Calculated distance to the site's neighbours, change in volume per atom and substitution energy for tin-doped crystals

Here we look at 12 tin-doped crystals. Their distance to the site's neighbours, change in volume per atom and substitution energy were calculated with r2SCAN+D3(BJ) in VASP and are given in the table.

```
crystal    crystal structure                      defect  mean distance to neighbours (Å)  change in volume (%)  substitution energy (eV)
Mg2Al2Se5              P-3m1  Sn-doped, cell of 36 atoms                            2.668                  2.10                      2.39
InSe                     R3m  Sn-doped, cell of 28 atoms                            2.767                  0.21                      1.55
GeS2                P4_2/nmc  Sn-doped, cell of 24 atoms                            2.393                  2.16                     −0.01
GaSe                   P-6m2  Sn-doped, cell of 32 atoms                            2.671                  1.57                      1.87
SbSI                    Pnma  Sn-doped, cell of 24 atoms                            2.637                  0.28                      0.25
WMoTe2SeS                 Cm  Sn-doped, cell of 24 atoms                            2.789                  2.53                      3.75
BiI                     C2/m  Sn-doped, cell of 24 atoms                            2.971                 −0.59                      0.84
ZrTiTeSe3                 Pm  Sn-doped, cell of 24 atoms                            2.759                  2.79                      2.90
ScAlSe3                 P3m1  Sn-doped, cell of 35 atoms                            2.701                  2.19                      2.24
ZrCl3               P6_3/mcm  Sn-doped, cell of 24 atoms                            2.855                  4.20                      2.68
HfTiS4                 P-3m1  Sn-doped, cell of 24 atoms                            2.551                  2.36                      3.36
TiSe2              CdI2 type  Sn-doped, cell of 27 atoms                            2.672                  2.97                      3.28
```

We see no clear link between the distance to the site's neighbours and the substitution energy among these crystals. A similar distance to the site's neighbours does not mean a similar substitution energy: Sn-doped InSe has 2.767 Å and Sn-doped WMoTe2SeS has 2.789 Å, but their substitution energies are 1.55 eV and 3.75 eV. Of the crystals in the table, Sn-doped BiI has the largest distance to the site's neighbours, at 2.971 Å, and Sn-doped GeS2 has the smallest distance to the site's neighbours, at 2.393 Å.